Below are 6 crystals that contain scandium with their density, elastic constant C44 and band gap. The values come from calculations with rev-vdW-DF2, run in VASP 6.6.1. The mean atomic mass is fixed by the formula. It is not an output of the calculations.

| crystal | structure | density (g/cm³) | mean atomic mass (u) | C44 (GPa) | band gap (eV) |
|---|---|---|---|---|---|
| ScN | rock salt | 4.32 | 29.48 | 168 | 0.00 |
| ScNiSb | half-Heusler | 6.66 | 75.14 | 66 | 0.25 |
| ScPtSb | half-Heusler | 9.35 | 120.60 | 62 | 0.64 |
| ScPdSb | half-Heusler | 7.12 | 91.05 | 56 | 0.27 |
| ScSbSe3 | R3m | 5.27 | 80.73 | 19 | 0.83 |
| ScSiTe3 | P-31m | 5.01 | 91.17 | 11 | 0.47 |

Most pairs of crystals follow one pattern. The one with the larger band gap has the lower elastic constant C44. One exception is ScPtSb against ScPdSb. ScPtSb has the larger band gap (0.64 eV against 0.27 eV), but its elastic constant C44 is higher: 62 GPa against 56 GPa. Going down the group in ScNiSb 66 GPa, ScPdSb 56 GPa, ScPtSb 62 GPa, the elastic constant C44 does not change in one direction throughout.